Formation energies of crystals that contain aluminium

Listed here are 11 crystals that contain aluminium with their formation energies, as calculated with PET-MAD-S 1.6+D3(BJ) in UPET 0.3.1. Mean atomic masses are taken from the formula of each crystal. They are not calculated results.

```
crystal,formation energy (eV/atom),mean atomic mass (u)
ScAlN2 (Cm),-1.860,25.0
Sc2Al3GaN6 (Cm),-1.529,27.1
Sc2Al2InN5 (C2/m),-1.451,32.9
Sc2Al2GaInN6 (C2),-1.233,34.4
Al4Cu4TeSe3S4 (P1),-0.814,53.4
AlAgSe2 (I-42d),-0.720,73.2
Al2GaIn3N6 (Cm),-0.705,46.0
Al6SbAsP4 (Pm),-0.571,40.2
Al2Ga2As3P (Amm2),-0.536,56.1
AlGaInBP4 (Cm),-0.315,43.3
AlGa3TlSb5 (R3m),-0.130,104.9
```

The highest formation energy in the table belongs to AlGa3TlSb5 (−0.130 eV/atom), the lowest to ScAlN2 (−1.860 eV/atom). A higher mean atomic mass mostly goes with a higher formation energy in this table.

Compare AlAgSe2 and AlGaInBP4. Although the mean atomic mass of AlAgSe2 (73.2 u) is higher than that of AlGaInBP4 (43.3 u), the formation energy of AlAgSe2 (−0.720 eV/atom) is lower than that of AlGaInBP4 (−0.315 eV/atom). Averaged over the 4 crystals that contain scandium, the formation energy comes to −1.518 eV/atom, against −0.542 eV/atom for the rest.